**Computed minimum direct gap and ionisation energy for films with (100) faces**

All entries in the table come from TM calculations in VASP 6.6.1 and give the minimum direct gap and ionisation energy of 7 films with (100) faces. The structures had been relaxed with HSE06 before these calculations.

```json
[
  {"crystal": "Sn2Te5(100)", "crystal structure": "C2/m", "film": "17.5 Å", "minimum direct gap (eV)": 0.865, "ionisation energy (eV)": 4.7},
  {"crystal": "Mg2ZnCdSe4(100)", "crystal structure": "I-42m", "film": "14.8 Å", "minimum direct gap (eV)": 0.893, "ionisation energy (eV)": 6.1},
  {"crystal": "CdSn4Se5(100)", "crystal structure": "I4/m", "film": "9.3 Å", "minimum direct gap (eV)": 0.991, "ionisation energy (eV)": 4.4},
  {"crystal": "Mg2ZnSe2S(100)", "crystal structure": "Cmc2_1", "film": "18.5 Å", "minimum direct gap (eV)": 2.765, "ionisation energy (eV)": 6.1},
  {"crystal": "SrAlGaS4(100)", "crystal structure": "P4/nbm", "film": "11.0 Å", "minimum direct gap (eV)": 3.085, "ionisation energy (eV)": 6.4},
  {"crystal": "ScZrTaO6(100)", "crystal structure": "P4_2nm", "film": "4.8 Å", "minimum direct gap (eV)": 4.042, "ionisation energy (eV)": 7.7},
  {"crystal": "MgF2(100)", "crystal structure": "rutile", "film": "13.9 Å", "minimum direct gap (eV)": 6.599, "ionisation energy (eV)": 9.6}
]
```

Values of minimum direct gap range from 0.865 eV for Sn2Te5(100) to 6.599 eV for MgF2(100). The ionisation energy is usually higher where the minimum direct gap is larger.

Compared with Sn2Te5(100), CdSn4Se5(100) has a larger minimum direct gap (0.991 eV versus 0.865 eV) and yet a lower ionisation energy (4.4 eV versus 4.7 eV). The 3 crystals that contain selenium have a mean minimum direct gap of 1.550 eV, the others one of 3.648 eV.